**Crystals that contain phosphorus compared by effective hole mass, effective electron mass, density and minimum optical phonon frequency**

For 8 crystals that contain phosphorus, the table gives effective hole mass, effective electron mass, density and minimum optical phonon frequency. The values come from PBE+D3(BJ) calculations that I run in the unnamed code.

| crystal | hole mass (mₑ) | electron mass (mₑ) | density (g/cm³) | min. optical phonon at Γ (cm⁻¹) |
|---|---|---|---|---|
| LiPO2 (P3m1) | 0.52 | 1.21 | 2.4 | -309.58 |
| Al2PBrCl2 (P2/m) | 1.27 | 0.56 | 2.5 | 16.58 |
| GaB5P3N3 (Amm2) | 0.18 | 0.18 | 2.8 | -209.56 |
| GaB3P2N2 (Pmm2) | 0.36 | 0.47 | 3.1 | -176.25 |
| InB5P3N3 (Amm2) | 0.14 | 0.13 | 3.2 | -250.50 |
| Ti2Cd2P3Cl3 (C2/m) | 0.74 | 0.97 | 4.2 | -75.98 |
| YPbPI2 (P-6m2) | 0.87 | 1.05 | 4.6 | -95.27 |
| SrHgPBr (Pmm2) | 0.97 | 0.28 | 5.7 | 40.91 |

SrHgPBr has the highest minimum optical phonon frequency in the table, 40.91 cm⁻¹, and LiPO2 the lowest, -309.58 cm⁻¹. Crystals with a higher minimum optical phonon frequency mostly have a larger effective hole mass as well, though not without exception. Against this tendency, GaB5P3N3 has a higher minimum optical phonon frequency than LiPO2 (-209.56 cm⁻¹ against -309.58 cm⁻¹) and yet a smaller effective hole mass (0.18 mₑ against 0.52 mₑ). Some frequencies in the table carry a minus sign. These are imaginary frequencies, and they show that the structure is not stable in this form.